Using MACE with MACE-MPA-0+D3(BJ), we computed the density, volume per atom and formation energy of 17 crystals that contain oxygen. The table summarizes the results. Mean atomic masses come from the chemical formulas, not from the calculations.

```
crystal,structure,density (g/cm³),volume per atom (Å³),mean atomic mass (u),formation energy (eV/atom)
Bi2O3,Fd-3m,8.742,17.702,93.19,-1.384
Cs2BiSbO4,P1,5.764,23.786,82.57,-1.623
BaSn2PbO6,Pmm2,7.917,14.219,67.79,-2.046
SrHfO3,Pnma,7.639,13.656,62.82,-3.654
Hf3GeO8,Cm,7.460,13.655,61.34,-3.176
Ba3Zr2SnO9,P4/mmm,6.356,14.929,57.14,-3.132
LaScTa2O8,C2,7.474,12.473,56.15,-3.369
YTaO4,I-4m2,6.173,14.967,55.64,-3.386
ZrHf2GeO8,Cm,6.702,13.397,54.07,-3.176
HfSiO4,Cmc2_1,3.216,23.284,45.10,-3.146
NaSbO2,C2/c,4.857,15.107,44.19,-1.728
ZrO2,P2_1/c,5.645,12.083,41.07,-3.587
La3YAl4O12,Im-3m,6.262,10.681,40.28,-3.546
ScZn2Al2InO8,C2/m,5.062,11.071,33.75,-2.557
Ca3SiO,Imma,2.631,20.744,32.86,-1.633
MgSc4ZnO8,F-43m,3.930,11.995,28.39,-3.309
Si3SnO8,R3m,2.334,19.623,27.58,-2.487
```

In this set, the density is highest for Bi2O3 (8.742 g/cm³) and lowest for Si3SnO8 (2.334 g/cm³). As the mean atomic mass rises, the density mostly rises too, though not in every case.

Compare Cs2BiSbO4 and LaScTa2O8: Cs2BiSbO4 has the higher mean atomic mass, 82.57 u against 56.15 u, yet its density of 5.764 g/cm³ is lower than the 7.474 g/cm³ found for LaScTa2O8. For Cs2BiSbO4 the heavier atoms are outweighed by a larger volume per atom, 23.786 Å³ against 12.473 Å³ for LaScTa2O8, so Cs2BiSbO4 ends up the less dense of the two. Mean density: 2.727 g/cm³ for the 3 crystals that contain silicon, 6.427 g/cm³ for the others. Some of these crystals exist only on paper, and calculations like these cannot tell which ones can be made.